**Results for crystals of space group Cmcm: lattice parameter a and Poisson's ratio**

Calculated values of lattice parameter a and Poisson's ratio are given below for 6 crystals of space group Cmcm. All were obtained with PBE+D3(BJ) in the unnamed plane-wave code.

```
crystal  a (Å)  Poisson's ratio
AuO2     3.035             0.25
PbGeO3   2.996             0.25
SiPbO3   2.843             0.25
SnPbO3   3.227             0.29
HfTe5    3.957             0.30
ZrTe5    3.970             0.31
```

Averaged over the 3 crystals that contain lead, the Poisson's ratio is 0.26. For the remaining crystals the average is 0.29. A larger lattice parameter a mostly goes with a higher Poisson's ratio.